### Crystals of three elements: band gaps

For 10 crystals of three elements, the band gaps were calculated with LDA in GPAW 26.7.0 and are given below. The crystal structures had been relaxed beforehand with PBE. No calculation is involved in the mean atomic mass. It is fixed by the formula.

```
crystal   structure  mean atomic mass (u)  band gap (eV)
Ta2NbB2      P4/mbm                    95           0.00
TaWN2         P-6m2                    98           0.00
CoCu6Pt       P-6m2                    79           0.00
TaNb3Bi4       Pmm2                   162           0.00
Ga2GeTe4      I-4m2                   103           0.00
Y2Te2O        P-6m2                    90           0.49
MgZn3O4       Pm-3m                    36           0.97
Zn3Se2S        P3m1                    64           1.05
Al3GaO6         R-3                    25           4.56
HfSiO4        F-43m                    45           4.69
```

The mean band gap is 2.68 eV for the 4 crystals that contain oxygen and 0.18 eV for all others. Crystals with a higher mean atomic mass tend to have a smaller band gap. The trend does not hold for Y2Te2O compared with CoCu6Pt. With a mean atomic mass of 90 u against 79 u, Y2Te2O still has the larger band gap, 0.49 eV against 0.00 eV. Compared with measurement, LDA band gaps are usually too small.